Effective electron masses of crystals of space group P-3m1: calculated values

Calculations with PBE in VASP provided the effective electron masses of the 7 crystals of space group P-3m1 collected in the following table. Unlike the other quantities, the mean atomic mass is determined by the formula alone and was not calculated.

```
crystal      electron mass (mₑ)  mean atomic mass (u)
ScInN2                      0.4                    47
Ga3InCu4O8                  0.5                    44
ScBi3O6                     0.6                    77
Ba3Zr2TiO9                  0.7                    52
Ba2Li2Mg2O5                 0.7                    38
Sr2Li2Mg2O5                 0.8                    29
Ca2Li2Mg2O5                 1.0                    20
```

The effective electron mass ranges from 0.4 mₑ for ScInN2 to 1.0 mₑ for Ca2Li2Mg2O5. The effective electron mass and the mean atomic mass vary largely in opposite directions: a larger effective electron mass usually coincides with a lower mean atomic mass.

One deviation concerns ScBi3O6 and ScInN2. The effective electron mass is larger for ScBi3O6, at 0.6 mₑ against 0.4 mₑ, but the mean atomic mass of ScBi3O6, 77 u, is higher than that of ScInN2, 47 u. In the comparison of Ba3Zr2TiO9 with Ga3InCu4O8, the expected relation is again not observed: Ba3Zr2TiO9 shows the larger effective electron mass (0.7 mₑ versus 0.5 mₑ), and yet its mean atomic mass of 52 u is higher than the value of 44 u for Ga3InCu4O8.